# Point defects in crystals that contain sulfur: distance to the site's neighbours and change in volume per atom

For 9 point defects in crystals that contain sulfur, the distance to the site's neighbours and change in volume per atom were calculated with r2SCAN+rVV10+SOC in the unnamed plane-wave code. The values are given below.

```
crystal     crystal structure                      defect  mean distance to neighbours (Å)  change in volume (%)
Sn3Pb3Se5S               P3m1  Sb-doped, cell of 48 atoms                             2.88                 0.730
PbS                 rock salt  Ca-doped, cell of 54 atoms                             2.87                -0.348
AlAgS2                   P3m1  Pb-doped, cell of 36 atoms                             2.94                 2.487
Pb2SeS                 P4/mmm                       25% I                             3.22                 6.654
PtS2                CdI2 type                    5.56% Sb                             2.62                -1.563
InS                      Pnnm  Te-doped, cell of 32 atoms                             2.82                 2.417
RbLaS2                   R-3m  Lu-doped, cell of 28 atoms                             2.74                -2.224
Bi3Te2S                 P-3m1  Pb-doped, cell of 36 atoms                             3.19                 0.009
Hg4TeS3                 P-43m  Bi-doped, cell of 32 atoms                             2.77                 0.543
```

The largest change in volume per atom in the table is found for Pb2SeS with 25% I (6.654 %), the smallest for Lu-doped RbLaS2 (-2.224 %). A tendency is seen for the distance to the site's neighbours to be larger in crystals whose change in volume per atom is larger. Against the tendency, the distance to the site's neighbours of Te-doped InS is smaller than that of Pb-doped Bi3Te2S (2.82 Å against 3.19 Å), although Te-doped InS has the larger change in volume per atom (2.417 % against 0.009 %).